We calculated the formation energy and minimum direct gap for 9 crystals of three elements with r2SCAN-L in VASP 6.6.1, and the results are listed below.

```
crystal,structure,formation energy (eV/atom),minimum direct gap (eV)
CaTiF6,Fm-3m,-3.7560,4.8
MgSc2O4,R3m,-3.3969,3.5
ZnBeO2,I-42d,-2.1832,3.0
CsLaSe2,R-3m,-2.0130,2.7
MgZnO2,P-4m2,-2.1869,2.2
CaZnO2,P-4m2,-2.2192,2.0
MgTiN2,P3m1,-1.3885,1.9
BaSbH,R3m,-0.7363,1.2
NbInPt,half-Heusler,-0.4575,0.5
```

The minimum direct gap and the formation energy tend to move in opposite directions: where the minimum direct gap is larger, the formation energy is mostly lower. The trend is not followed by ZnBeO2 and CaZnO2. The minimum direct gap of ZnBeO2 is larger (3.0 eV, against 2.0 eV for CaZnO2), while the formation energy of ZnBeO2, at -2.1832 eV/atom, is higher than the -2.2192 eV/atom of CaZnO2. The highest formation energy belongs to NbInPt (-0.4575 eV/atom), and the lowest to CaTiF6 (-3.7560 eV/atom).